**The electron affinity and band gap of films that contain hydrogen**

In this table you will find 7 films that contain hydrogen. I computed their electron affinity and band gap with HSE06@PBE, running GPAW 26.7.0. The crystal structures had been relaxed beforehand with a different method, PBEsol.

```
crystal	crystal structure	film	electron affinity (eV)	band gap (eV)
InHO2(100)	Pmn2_1	9.9 Å	4.48	3.4
AgHF2(11-20)	R-3m	7.4 Å	3.71	3.9
AlH3(010)	Pnnm	11.0 Å	2.99	4.0
NaH(001)	rock salt	7.2 Å	0.81	4.1
Na4H3F(110)	P4/mmm	9.5 Å	0.78	4.3
Mg3H2Cl4(100)	–	7 Å, Cl at the surface	2.60	5.7
Mg3H2Cl2F2(100)	–	7 Å, F at the surface	1.63	6.0
```

I find the largest band gap for Mg3H2Cl2F2(100), at 6.0 eV, and the smallest for InHO2(100), at 3.4 eV. On the whole, crystals with a larger band gap have a smaller electron affinity, though the rule is not strict. Compare Mg3H2Cl4(100) and NaH(001). The band gap is 5.7 eV for Mg3H2Cl4(100) and 4.1 eV for NaH(001), the electron affinity 2.60 eV and 0.81 eV. Here the crystal with the larger band gap has the larger electron affinity, contrary to the trend.